The table below lists the densities of states near the Fermi level of 13 crystals that contain platinum, calculated with PBE in GPAW 26.7.0. The calculations do not produce the mean atomic mass, which is determined by the formula of each crystal.

```
crystal      structure  DOS within 0.2 eV of the Fermi level (states/eV per atom)  mean atomic mass (u)
PtIrGe2         Pmc2_1                                                      0.166                 133.1
Pt3IrSi3Ge          Pm                                                      0.259                 116.8
AlCuPt            Imm2                                                      0.298                  95.2
PtSn4             Ccce                                                      0.343                 134.0
Ta2Pt3Ir3B2       P4mm                                                      0.364                 154.5
Ni3PtSn4           R3m                                                      0.391                 105.7
NiCu2Pt           C2/m                                                      0.642                  95.2
InPt6As         P4/mmm                                                      0.661                 170.0
MnFe4Ni3Pt2         Pm                                                      0.703                  84.5
Co2PdPtGe2       P-6m2                                                      0.718                  94.1
PdPtBr8           Imm2                                                      0.890                  94.1
FeCo2Pt3          C2/m                                                      1.072                 126.5
PtIr         CsCl type                                                      1.539                 193.7
```

At 1.539 states/eV per atom, the density of states near the Fermi level of PtIr is the highest in the set. At the other end, PtIrGe2 has a density of states near the Fermi level of 0.166 states/eV per atom. Within this set, knowing the density of states near the Fermi level of a crystal says little about its mean atomic mass.